### Calculated lattice parameter a and formation energy of crystals with the spinel structure

We calculated the lattice parameter a and formation energy of 10 crystals with the spinel structure using LDA as implemented in the unnamed code, and the results are collected in the following table. The mean atomic mass given in the table follows from the composition alone and does not depend on the calculations.

\begin{tabular}{lrrr}
\hline
crystal & a (Å) & formation energy (eV/atom) & mean atomic mass (u) \\
\hline
MgAl2O4 & 8.023 & -3.3504 & 20.3 \\
LiMn2O4 & 7.946 & -2.1154 & 25.8 \\
LiCo2O4 & 7.837 & -1.6402 & 27.0 \\
CaCo2O4 & 8.290 & -1.8755 & 31.7 \\
MgIn2O4 & 8.857 & -2.1685 & 45.4 \\
ZnIn2O4 & 8.825 & -1.7859 & 51.3 \\
V2CuSe4 & 10.134 & -0.5376 & 68.8 \\
Cr2CuSe4 & 10.093 & -0.3856 & 69.1 \\
Fe2CuSe4 & 9.760 & -0.3163 & 70.2 \\
Co2CuSe4 & 9.756 & -0.3792 & 71.0 \\
\hline
\end{tabular}

A larger lattice parameter a is mostly found in crystals whose mean atomic mass is also higher. For Co2CuSe4 and V2CuSe4 the tendency does not hold. With 71.0 u, the mean atomic mass of Co2CuSe4 is higher than the 68.8 u of V2CuSe4, yet its lattice parameter a, 9.756 Å, is smaller than 10.134 Å. The largest lattice parameter a in the table is found for V2CuSe4, at 10.134 Å, and the smallest for LiCo2O4, at 7.837 Å. For the 4 crystals that contain copper, the mean lattice parameter a amounts to 9.936 Å, whereas the other crystals have a mean of 8.296 Å.